Computed volume per atom and shear modulus for a set of crystals of space group P-6m2

Values of volume per atom and shear modulus are given for 11 crystals of space group P-6m2. They were obtained from PET-MAD-S 1.6+D3(BJ) calculations run in UPET. Mean atomic masses are derived from the formulas, not from the calculations.

| crystal | mean atomic mass (u) | volume per atom (Å³) | shear modulus (GPa) |
|---|---|---|---|
| InTe | 121 | 35.2 | 14.11 |
| GaTlTeSe | 120 | 30.5 | 14.34 |
| Ga4Te3Se | 93 | 28.7 | 17.54 |
| In4Se3S | 91 | 28.5 | 15.89 |
| Ga2TeSe | 87 | 27.3 | 16.16 |
| GaSe | 74 | 24.4 | 19.49 |
| GaInSeS | 74 | 25.1 | 18.42 |
| Ga4Se3S | 68 | 23.6 | 21.28 |
| Y5AlP6 | 55 | 26.5 | 16.71 |
| Al4Se3S | 47 | 24.1 | 18.50 |
| GaBN2 | 27 | 12.8 | 19.99 |

Of the crystals listed, Ga4Se3S has the highest shear modulus (21.28 GPa) and InTe the lowest (14.11 GPa). The table shows a broad inverse relation between volume per atom and shear modulus: a larger volume per atom usually accompanies a lower shear modulus. The trend does not hold for Ga4Te3Se relative to Ga2TeSe: volume per atom 28.7 Å³ against 27.3 Å³, shear modulus 17.54 GPa against 16.16 GPa. The crystal with the larger volume per atom thus has the higher shear modulus.